Table of density, volume per atom and formation energy for crystals that contain silicon

Listed below are the density, volume per atom and formation energy of 11 crystals that contain silicon. All values were calculated with PBEsol in GPAW.

\begin{tabular}{lrrr}
\hline
crystal & density (g/cm³) & volume per atom (Å³) & formation energy (eV/atom) \\
\hline
WMoSiGe3 (Amm2) & 10.036 & 14.499 & -0.2274 \\
NbW3Si8 (C2/m) & 8.810 & 13.651 & -0.4782 \\
Mn2SiGe (P2\_1) & 7.344 & 11.904 & -0.3460 \\
TaSiGe2 (R3m) & 6.520 & 22.558 & 0.6268 \\
MoSi2 (P6\_222) & 6.346 & 13.268 & -0.5700 \\
ZrTiSiGe (P2\_1/m) & 6.053 & 16.448 & -0.8379 \\
Si3Ge12Sn (Pm) & 4.844 & 23.023 & 0.0324 \\
Si3Ge3N8 (C2) & 4.661 & 10.540 & -0.5929 \\
HfSi5Ge6 (P3m1) & 4.659 & 22.416 & 0.1401 \\
Si3Ge2C (Cm) & 3.908 & 17.104 & 0.2746 \\
Si12Sn3C (P3m1) & 3.544 & 20.651 & 0.1851 \\
\hline
\end{tabular}

A larger volume per atom mostly goes with a higher formation energy. Against this tendency, ZrTiSiGe has a larger volume per atom than Mn2SiGe (16.448 Å³ and 11.904 Å³) and still a lower formation energy (−0.8379 eV/atom and −0.3460 eV/atom). In the table, the highest formation energy belongs to TaSiGe2 (0.6268 eV/atom) and the lowest formation energy to ZrTiSiGe (−0.8379 eV/atom).